Minimum direct gap and electronic permittivity for crystals that contain indium

Calculated values of minimum direct gap and electronic permittivity are reported here for 20 crystals that contain indium. They were obtained with the unnamed plane-wave code at the PBEsol level.

```
crystal          minimum direct gap (eV)  electronic relative permittivity
In4SeS3 (Pm)                         1.3                              11.3
Al2In3P5 (Imm2)                      1.4                               9.8
AlGaInP3 (Imm2)                      1.4                              10.0
GaIn3O6 (R3)                         1.4                               5.0
AlInP2 (Pmc2_1)                      1.6                               9.4
Al5In3N8 (Pm)                        1.6                               5.7
Sc3InN4 (R-3m)                       1.6                              10.0
Al2GaInN4 (Pm)                       1.6                               5.7
InAlN2 (C2/m)                        1.7                               7.4
Sc2InBN4 (R-3m)                      1.9                              10.2
K2GaInS4 (I-4)                       2.2                               4.7
KInS2 (I4/mcm)                       2.2                               5.1
LiInS2 (Pna2_1)                      2.2                               5.1
Na2GaInS4 (I-4)                      2.2                               4.7
AlGaInB5N8 (Pm)                      2.5                               5.6
Al3InN4 (C2/m)                       3.0                               6.1
InI3O9 (P6_3)                        3.3                               4.2
NbInO4 (P2/c)                        3.4                               5.3
TaInO4 (P2/c)                        3.8                               5.0
InF3 (R-3c)                          4.2                               2.4
```

The values of electronic permittivity span the interval between 2.4, for InF3, and 11.3, for In4SeS3. In most cases, a crystal whose minimum direct gap is larger has an electronic permittivity that is lower. The trend does not hold for Al3InN4 and GaIn3O6. The minimum direct gap is larger for Al3InN4 (3.0 eV) than for GaIn3O6 (1.4 eV), but the electronic permittivity of Al3InN4, 6.1, is higher than the 5.0 of GaIn3O6. A comparison of NbInO4 with K2GaInS4 gives a further counter-example. Despite its larger minimum direct gap (3.4 eV, against 2.2 eV for K2GaInS4), NbInO4 shows an electronic permittivity of 5.3, which is higher than the value of 4.7 obtained for K2GaInS4. Averaged over the 3 crystals that contain phosphorus, the electronic permittivity is 9.7. For the other crystals the average is 6.1.